Using LDA in GPAW 26.7.0, we calculated the minimum direct gaps of 10 crystals of space group P2, and the results are listed below. Structure relaxation was done separately, with PBE, ahead of the calculations reported here. The mean atomic mass is not a calculated result. It follows directly from the formula.

| crystal | mean atomic mass (u) | minimum direct gap (eV) |
|---|---|---|
| LaLuTa2O8 | 67 | 4.0 |
| LuYTa2O8 | 63 | 4.3 |
| Lu2TaNbO8 | 63 | 3.7 |
| HfTa2ZnO8 | 61 | 3.6 |
| Y2TaNbO8 | 48 | 3.7 |
| HfSiO4 | 45 | 4.6 |
| HfSi2SnO8 | 40 | 3.2 |
| SiGeSnO6 | 35 | 2.6 |
| ZrSiO4 | 31 | 4.7 |
| TiSiO4 | 23 | 3.8 |

For these crystals, minimum direct gap and mean atomic mass do not follow each other in any clear way. At the top end of the minimum direct gap range sits ZrSiO4 with 4.7 eV, and at the bottom end sits SiGeSnO6 with 2.6 eV. Moving one element down its group gives the series TiSiO4 3.8 eV, ZrSiO4 4.7 eV, HfSiO4 4.6 eV. Here the minimum direct gap neither rises nor falls steadily.